### Calculated effective hole mass and effective electron mass for crystals of space group Cm

For 14 crystals of space group Cm, the effective hole mass and effective electron mass were calculated with PBE, using GPAW 26.7.0. The results are collected in the table that follows. The atomic positions and cell shapes come from a prior relaxation at the PBEsol level. No calculation was needed for the mean atomic mass, which is fixed by the composition of each crystal. Not every crystal in this list is known to be obtainable, and calculations of this sort cannot decide the question. A few exist only on paper.

```
crystal       hole mass (mₑ)  electron mass (mₑ)  mean atomic mass (u)
ZnCd3HgTe5               0.1                0.05                   124
AlGa7As6P2               0.1                0.07                    64
Ga3In3AsP5               0.1                0.07                    65
Al3GaInAs5               0.4                0.08                    64
Zn3Cd3Te5S               0.2                0.09                   100
Mg5HgTe2Se3S             0.5                0.17                    71
Bi3SbTe3S3               0.3                0.20                   123
AlGaIn2O6                2.5                0.22                    42
Al3GaInBP6               0.3                0.27                    39
Si3GeC4                  0.7                0.36                    26
ScAl3Ga2N6               3.0                0.45                    29
LuY3Si6N8O6              1.5                0.63                    34
AlGaB2N4                 0.7                0.70                    22
Sc2AlBiO6                1.2                1.07                    42
```

Read row by row, the table suggests that the effective electron mass mostly follows the effective hole mass upward. One departure from the rule concerns AlGaIn2O6 and AlGaB2N4. Although AlGaIn2O6 has the larger effective hole mass (2.5 mₑ, compared with 0.7 mₑ), its effective electron mass of 0.22 mₑ is smaller than the 0.70 mₑ of AlGaB2N4. The spread in effective electron mass is bounded by ZnCd3HgTe5, at 0.05 mₑ, and Sc2AlBiO6, at 1.07 mₑ.